Point defects in crystals that contain lithium: maximum shift of a host atom and defect formation energy

Here I have collected maximum shift of a host atom and defect formation energy for 10 point defects in crystals that contain lithium. All values were calculated with PET-OMat-S+D3(BJ), using UPET.

\begin{tabular}{lrrrr}
\hline
crystal & crystal structure & defect & max. shift of a host atom (Å) & defect formation energy (eV) \\
\hline
Li3Sb & P6\_3/mmc & Sb interstitial, +2.4\% biaxial strain in the (0001) plane, cell of 25 atoms & 2.359 & 0.6 \\
Li7NbO6 & R3 & Nb interstitial, cell of 29 atoms & 0.651 & 2.8 \\
LiGaS2 & P3m1 & S vacancy (next to 1 Ga and 3 Li), cell of 35 atoms & 0.596 & 1.6 \\
LiPdClO6 & P312 & Pd interstitial, cell of 28 atoms & 0.538 & -2.8 \\
LiAlO2 & P4\_12\_12 & H interstitial, cell of 33 atoms & 0.408 & 2.4 \\
Li2TaNbO6 & R3 & Nb-on-Li antisite (site 1 of 2), cell of 40 atoms & 0.213 & 2.7 \\
LiInTe2 & I-42d & Li-on-In antisite, cell of 32 atoms & 0.140 & 1.1 \\
LiInO2 & P4/nmm & Li-on-In antisite, +1.5\% biaxial strain in the (001) plane, cell of 32 atoms & 0.117 & 2.4 \\
Li5CuSO2 & P4/mmm & S vacancy, cell of 35 atoms & 0.113 & 5.5 \\
LiMgAs & half-Heusler & Li interstitial, cell of 25 atoms & 0.100 & 0.0 \\
\hline
\end{tabular}

In this table I see no clear relation between maximum shift of a host atom and defect formation energy. The largest maximum shift of a host atom in the table belongs to the Sb interstitial in Li3Sb (2.359 Å), the smallest to the Li interstitial in LiMgAs (0.100 Å).

The defect energies are for neutral defects, with atoms exchanged with the pure elements.